Band gap, ionisation energy and electron affinity of films with (001) faces: calculated values

We consider 7 films with (001) faces. For each of them, band gap, ionisation energy and electron affinity were calculated with vdW-DF-cx, using SIESTA. The geometries used here come from an earlier relaxation with PBE.

```
crystal	crystal structure	film	band gap (eV)	ionisation energy (eV)	electron affinity (eV)
ZrO2(001)	–	14 Å, O at the surface	2.94	5.651	2.7
ScAl2InO6(001)	P2_1/c	5.1 Å	2.15	6.537	4.4
Si2Ge(001)	C2/m	11.5 Å, H-capped	0.94	4.560	3.6
SiGeO4(001)	P2_1/c	9.4 Å	2.47	7.082	4.6
Zr5S2O8(001)	–	14 Å, S at the surface	2.05	6.633	4.6
Zr5Se2O8(001)	–	14 Å, Se at the surface	1.57	6.169	4.6
Si(001)	diamond	8.2 Å, H-capped	1.48	5.199	3.7
```

Next we compare the electron affinity with the ionisation energy. Crystals with a larger electron affinity mostly have a higher ionisation energy as well. An example against the trend is Si2Ge(001) compared with ZrO2(001). With 3.6 eV against 2.7 eV, Si2Ge(001) has the larger electron affinity. Its ionisation energy, however, is lower: 4.560 eV against 5.651 eV.